## Calculated mean nearest-neighbour distance, surface energy and work function for films with (11-20) faces that contain phosphorus

The table below lists 13 films with (11-20) faces that contain phosphorus with their mean nearest-neighbour distance, surface energy and work function. All values were calculated with PBEsol in Quantum ESPRESSO 7.5.

| crystal | crystal structure | film | mean nearest-neighbour distance (Å) | surface energy (J/m²) | work function (eV) |
|---|---|---|---|---|---|
| CdSiP2(11-20) | R3m | 5.9 Å | 2.283 | 0.5 | 5.270 |
| BiP(11-20) | R3m | 8.1 Å | 2.688 | 0.5 | 3.995 |
| In2SbP(11-20) | R-3m | 3.9 Å | 2.609 | 0.5 | 4.641 |
| ZnPbPN(11-20) | P3m1 | 5.7 Å | 2.102 | 0.7 | 5.264 |
| Co2PBr(11-20) | P-6m2 | 8.0 Å | 2.203 | 0.8 | 5.265 |
| B2PN(11-20) | R3m | 4.3 Å | 1.610 | 1.1 | 5.536 |
| Al2PN(11-20) | R-3m | 4.7 Å | 2.084 | 1.2 | 4.822 |
| B5Sb2AsP2(11-20) | R3m | 5.2 Å | 1.990 | 1.4 | 5.281 |
| NiMoP2(11-20) | P6_3/mmc | 5.0 Å | 2.249 | 2.1 | 4.875 |
| WP(11-20) | WC type | 8.0 Å | 2.413 | 2.7 | 4.741 |
| MoP(11-20) | WC type | 9.6 Å | 2.403 | 2.7 | 4.612 |
| TaP(11-20) | WC type | 6.6 Å | 2.458 | 2.8 | 4.236 |
| V2PC(11-20) | P6_3/mmc | 7.6 Å | 2.075 | 2.9 | 4.484 |

Looking at the work function column, the values range from 3.995 eV for BiP(11-20) up to 5.536 eV for B2PN(11-20). In most cases, the crystal with the larger mean nearest-neighbour distance has the smaller work function. An exception: CdSiP2(11-20) has a mean nearest-neighbour distance of 2.283 Å and V2PC(11-20) one of 2.075 Å, so the mean nearest-neighbour distance of CdSiP2(11-20) is larger. Even so, the work function of CdSiP2(11-20) (5.270 eV) is larger than that of V2PC(11-20) (4.484 eV).